For 18 crystals that contain nitrogen I calculated the bulk modulus, Young's modulus and density with GFN1-xTB, running the calculations in tblite 0.8.0. The table lists the results. The mean atomic mass is not a result of the calculations. It follows directly from each formula.

```
crystal           bulk modulus (GPa)  mean atomic mass (u)  Young's modulus (GPa)  density (g/cm³)
GaIn3AsN3 (Cm)                    65                  66.4                  40.15             6.12
In4AsP2N (P-42m)                  64                  76.3                  53.51             5.22
Al8As4P3N (R3m)                   69                  38.9                  78.87             3.19
Ga6As4PN (Cm)                     63                  63.6                  84.25             4.87
ZrSi4GeN8 (P1)                   159                  27.7                 118.37             4.12
HfTi5C2N2 (C2)                   193                  47.0                 185.45             6.66
BN (P-6m2)                       125                  12.4                 195.05             2.23
Ti8C3N (C222)                    207                  36.1                 195.82             4.75
V4CN3 (Pmmm)                     180                  32.2                 216.22             6.36
V4CN3 (Pm-3m)                    183                  32.2                 225.80             6.35
HfTi7N8 (P2/m)                   226                  39.1                 279.29             7.02
HfTi3CN3 (R3m)                   214                  47.0                 282.71             7.98
Ti4CN3 (Pmmm)                    242                  30.7                 291.49             5.44
Ti3CN2 (Cmcm)                    247                  30.6                 308.70             5.39
B8P7N (P3m1)                     177                  19.8                 345.98             2.96
B4As3N (P-43m)                   184                  35.3                 351.45             5.20
B4AsN3 (P-43m)                   280                  20.0                 517.05             4.29
BN (rock salt)                   376                  12.4                 689.24             3.77
```

The Young's modulus is highest for BN (rock salt), at 689.24 GPa, and lowest for GaIn3AsN3, at 40.15 GPa. I see a tendency for crystals with a higher bulk modulus to have a higher Young's modulus too, with some exceptions. Compare Ti8C3N with B8P7N. With 207 GPa against 177 GPa, Ti8C3N has a higher bulk modulus, yet its Young's modulus of 195.82 GPa is lower than the 345.98 GPa of B8P7N. HfTi7N8 and B4As3N also go against the tendency. HfTi7N8 has the higher bulk modulus (226 GPa against 184 GPa), yet its Young's modulus of 279.29 GPa is lower than that of B4As3N, which is 351.45 GPa. Of the crystals in the table, 5 contain boron. Their mean Young's modulus is 419.75 GPa, while the others average 181.59 GPa.